# Table of formation energy and band gap for crystals of space group C2/m

The following 13 crystals of space group C2/m were calculated with PBE in ABINIT 10.8.3, and the table gives their formation energy and band gap.

\begin{tabular}{lrr}
\hline
crystal & formation energy (eV/atom) & band gap (eV) \\
\hline
GaBiO3 & -1.3239 & 1.689 \\
ZrNb7N8 & -1.1064 & 0.000 \\
Hf5CN4 & -1.6010 & 0.000 \\
WMoSi4 & -0.4153 & 0.000 \\
Nb4C3N2 & -0.5019 & 0.000 \\
K4LiGaF8 & -2.7690 & 4.689 \\
Mg5HgO6 & -2.1658 & 1.492 \\
K4LiInF8 & -2.7125 & 4.020 \\
Ta4Nb2N3 & -0.9369 & 0.000 \\
Pb2SeS & -0.5559 & 0.450 \\
NaLi3C2O6 & -1.7575 & 4.027 \\
K4LiAlF8 & -3.0259 & 5.713 \\
Sc2Si2O7 & -3.1458 & 4.328 \\
\hline
\end{tabular}

A larger band gap mostly goes with a lower formation energy in this set. Pb2SeS and Hf5CN4 do not follow this tendency. Pb2SeS has the larger band gap (0.450 eV against 0.000 eV), but its formation energy (-0.5559 eV/atom) is higher than that of Hf5CN4 (-1.6010 eV/atom).